### Films with (101) faces that contain phosphorus: mean nearest-neighbour distance and surface energy

The table below lists the mean nearest-neighbour distance and surface energy of 9 films with (101) faces that contain phosphorus, which we calculate with MACE-MPA-0 in MACE.

| crystal | crystal structure | film | mean nearest-neighbour distance (Å) | surface energy (J/m²) |
|---|---|---|---|---|
| LaCo2P2(101) | I4/mmm | 3.5 Å | 2.3190 | 1.44 |
| SrCo2P2(101) | I4/mmm | 7.1 Å | 2.3619 | 1.21 |
| CsMn2P2(101) | I4/mmm | 3.7 Å | 2.5009 | 0.90 |
| LaRu2P2(101) | I4/mmm | 11.3 Å | 2.4866 | 1.31 |
| TaP4(101) | P4/mmm | 8.1 Å | 2.2505 | 0.89 |
| Cu2PS4(101) | I-42m | 13.8 Å | 2.1150 | 0.17 |
| BaRu2P2(101) | I4/mmm | 3.8 Å | 2.4957 | 1.23 |
| CaFe2P2(101) | I4/mmm | 7.1 Å | 2.3483 | 1.62 |
| BaNi2P2(101) | I4/mmm | 3.8 Å | 2.4175 | 0.79 |

The mean nearest-neighbour distance is largest for CsMn2P2(101), at 2.5009 Å, and smallest for Cu2PS4(101), at 2.1150 Å. We find no clear connection between the surface energy and the mean nearest-neighbour distance of these crystals.